The distance to the site's neighbours and change in volume per atom of 11 point defects in crystals that contain scandium fill the table below. None of these numbers is measured. Quantum ESPRESSO computes them all with PBEsol.

| crystal | crystal structure | defect | mean distance to neighbours (Å) | change in volume (%) |
|---|---|---|---|---|
| LiScTaS4 | P2/m | 12.5% Cl | 2.9003 | 9.43 |
| Sc3AlN4 | Cmmm | Ge-doped, cell of 32 atoms | 2.4147 | 4.92 |
| ScAl2In2N5 | R3m | 25% Cd | 2.1866 | 4.09 |
| Sc2GaIn2N5 | R3m | 20% C | 2.3204 | 2.31 |
| YSc4N5 | R-3m | 20% C | 2.3288 | 2.27 |
| ScN | I4/mmm | Si-doped, −1% biaxial strain in the (001) plane, cell of 32 atoms | 2.4005 | 2.16 |
| YSc2N3 | Immm | 16.7% C | 2.3484 | 1.65 |
| Y3ScO6 | R3 | Bi-doped, cell of 30 atoms | 2.3724 | 1.42 |
| Sc2AlN3 | Immm | Hg-doped, −1.5% biaxial strain in the (001) plane, cell of 30 atoms | 2.3161 | 1.32 |
| Sc3InN4 | P2/c | Hg-doped, cell of 32 atoms | 2.3867 | 0.61 |
| ScNi | P4/mmm | 6.25% Pt, +3% biaxial strain in the (001) plane | 2.9410 | 0.57 |

The largest change in volume per atom belongs to LiScTaS4 with 12.5% Cl (9.43 %) and the smallest to ScNi with 6.25% Pt (0.57 %). We find no obvious pattern linking the distance to the site's neighbours to the change in volume per atom across the table. The distance to the site's neighbours barely separates Ge-doped Sc3AlN4 (2.4147 Å) from Hg-doped Sc3InN4 (2.3867 Å). The change in volume per atom does, with 4.92 % against 0.61 %.